This table holds calculated mean nearest-neighbour distance and elastic constant C44 for 15 crystals of space group R-3m. The method was PET-OMAD-S, and the program was UPET.

```
crystal     mean nearest-neighbour distance (Å)  C44 (GPa)
InSbS2                                     2.83       30.9
LiMoSe2                                    2.58       31.9
CdSn3Se4                                   2.92       29.3
CuAg3Ru4                                   2.68       66.0
Cu5Pt3                                     2.61       57.3
Sc4InN5                                    2.24      110.1
CsBiS2                                     2.99       27.0
Sc4GaN5                                    2.20       98.9
Mg4ZnSb                                    2.75       28.9
Nb4VC5                                     2.18      182.6
AlMoN2                                     2.04      249.8
NaBiSe2                                    2.96       24.0
YHfN2                                      2.29      171.0
Zr2AlRh4Bi                                 2.63       26.5
Al2Cu5Rh                                   2.46       33.6
```

Of all entries, CsBiS2 has the largest mean nearest-neighbour distance (2.99 Å) and AlMoN2 the smallest (2.04 Å). Mean nearest-neighbour distance and elastic constant C44 tend to move in opposite directions in this table. An exception is InSbS2. Its mean nearest-neighbour distance, 2.83 Å, is larger than that of Zr2AlRh4Bi, 2.63 Å, but its elastic constant C44, 30.9 GPa, is higher than the 26.5 GPa of Zr2AlRh4Bi.